Here are 8 point defects in crystals that contain antimony with their change in volume per atom, maximum gap near the Fermi level and distance to the site's neighbours. These values come from rev-vdW-DF2 calculations run in VASP.

```
crystal     crystal structure                      defect  change in volume (%)  max. gap near the Fermi level (eV)  mean distance to neighbours (Å)
Sb2Se3                   Pnma                    12.5% Si                  -1.6                                0.24                           2.6243
SbSI                     Pnma  Se-doped, cell of 24 atoms                  -1.6                                1.24                           2.7884
GeBiSbSe4                 R3m  Mg-doped, cell of 28 atoms                  -2.0                                0.22                           2.7995
Ge2Sb2Te5               P-3m1  Cu-doped, cell of 36 atoms                  -2.2                                0.38                           2.8651
PbSb2Te4                 R-3m  Cl-doped, cell of 28 atoms                   0.0                                0.25                           2.9544
SbSeI                    Pnma                    8.33% Te                  -0.6                                1.02                           2.9871
YGe2SbTe5                P3m1  Pb-doped, cell of 36 atoms                   0.5                                0.52                           3.2113
Ge2SbAsTe5               P3m1                       20% I                   5.1                                0.29                           3.3311
```

Of all the entries, Cu-doped Ge2Sb2Te5 has the smallest change in volume per atom (-2.2 %), while Ge2SbAsTe5 with 20% I has the largest (5.1 %). On the whole, change in volume per atom and distance to the site's neighbours rise together here. Where the change in volume per atom is larger, the distance to the site's neighbours is usually larger as well. Compare Sb2Se3 with 12.5% Si with Cu-doped Ge2Sb2Te5. Although Sb2Se3 with 12.5% Si has the larger change in volume per atom, -1.6 % against -2.2 %, its distance to the site's neighbours of 2.6243 Å is smaller than that of Cu-doped Ge2Sb2Te5, 2.8651 Å. Splitting the table helps here: 4 crystals contain tellurium, with a mean change in volume per atom of 0.8 %, while the others average -1.4 %.